### Table of Debye temperature, maximum zone-centre phonon frequency without LO shift and elastic constant C13 for crystals of space group P4/nmm

This table collects calculated Debye temperature, maximum zone-centre phonon frequency without LO shift and elastic constant C13 for 11 crystals of space group P4/nmm. All values come from PBEsol calculations carried out in VASP.

```
crystal,elastic Debye temperature (K),"max. phonon at Γ, no LO shift (cm⁻¹)",C13 (GPa)
NbNO5,639.92,1032.3,78.5
WO3,524.15,1035.2,100.2
ScCuAs2,382.26,236.7,75.8
ZrPtGe2,352.49,229.8,94.9
HfSiTe,268.56,322.6,40.3
BaAgSF,264.75,288.8,47.8
LaCuSb2,245.34,178.8,60.5
KCdSb,173.35,143.9,14.5
NaCdSb,171.28,160.7,17.6
RbCdSb,155.81,142.6,13.9
CsCdSb,135.81,137.7,12.1
```

Crystals with a higher elastic constant C13 tend to have a higher Debye temperature as well, although the relation is not strict. One exception is LaCuSb2: its elastic constant C13 of 60.5 GPa is higher than the 40.3 GPa of HfSiTe, but its Debye temperature, 245.34 K, is lower than that of HfSiTe, 268.56 K. The Debye temperature ranges from 135.81 K for CsCdSb to 639.92 K for NbNO5.